For 19 single layers, mean nearest-neighbour distance and band gap were calculated with PBEsol+D3(BJ) in GPAW 26.7.0, and the table gives the results.

| crystal | mean nearest-neighbour distance (Å) | band gap (eV) |
|---|---|---|
| Al2SeS | 2.37 | 2.01 |
| GaS | 2.34 | 2.67 |
| Sb | 2.83 | 0.00 |
| SbAsTe2Se | 2.81 | 0.64 |
| AlGaTeSe | 2.50 | 1.56 |
| BAs | 1.94 | 0.74 |
| BiBr3 | 2.86 | 2.92 |
| CdBr2 | 2.75 | 3.35 |
| BiI3 | 3.06 | 2.53 |
| As | 2.46 | 0.00 |
| BeCl2 | 2.24 | 5.79 |
| AlGa5Te3Se3 | 2.50 | 1.44 |
| BP | 1.85 | 0.85 |
| SnPbSe2 | 2.74 | 1.25 |
| BiSbTe2Se | 2.94 | 0.84 |
| CdI2 | 2.95 | 2.38 |
| GaSe | 2.44 | 2.30 |
| In2SeS | 2.56 | 1.93 |
| BiSbTeSe2 | 2.86 | 0.91 |

Of all entries, BiI3 has the largest mean nearest-neighbour distance (3.06 Å) and BP the smallest (1.85 Å). Knowing the band gap of a crystal here says little about its mean nearest-neighbour distance. The band gap hardly separates BP (0.85 eV) from BiSbTe2Se (0.84 eV). Their mean nearest-neighbour distances, 1.85 Å and 2.94 Å, are clearly apart.